Calculations with r2SCAN, run in the unnamed code, provide the elastic constant C11, mean nearest-neighbour distance, elastic constant C33 and elastic constant C12 of the 6 crystals of space group P-6 below.

```
crystal,C11 (GPa),mean nearest-neighbour distance (Å),C33 (GPa),C12 (GPa)
Hf3Si3N8,238,1.825,337.5,163.14
Hf3Sn3N8,142,2.034,265.5,123.20
Ta2VN3,527,2.049,660.4,218.72
Ta2MoN3,475,2.065,596.4,251.52
Ta2WN3,493,2.069,616.9,264.70
Ta2NbN3,546,2.079,677.2,215.81
```

No crystal here exceeds Ta2NbN3 in mean nearest-neighbour distance (2.079 Å), and none falls below Hf3Si3N8 (1.825 Å). The mean nearest-neighbour distance and the elastic constant C33 mostly rise together: a larger mean nearest-neighbour distance usually comes with a higher elastic constant C33. Against the trend, the elastic constant C33 of Hf3Sn3N8 is lower than that of Hf3Si3N8, 265.5 GPa against 337.5 GPa, although its mean nearest-neighbour distance is larger, 2.034 Å against 1.825 Å.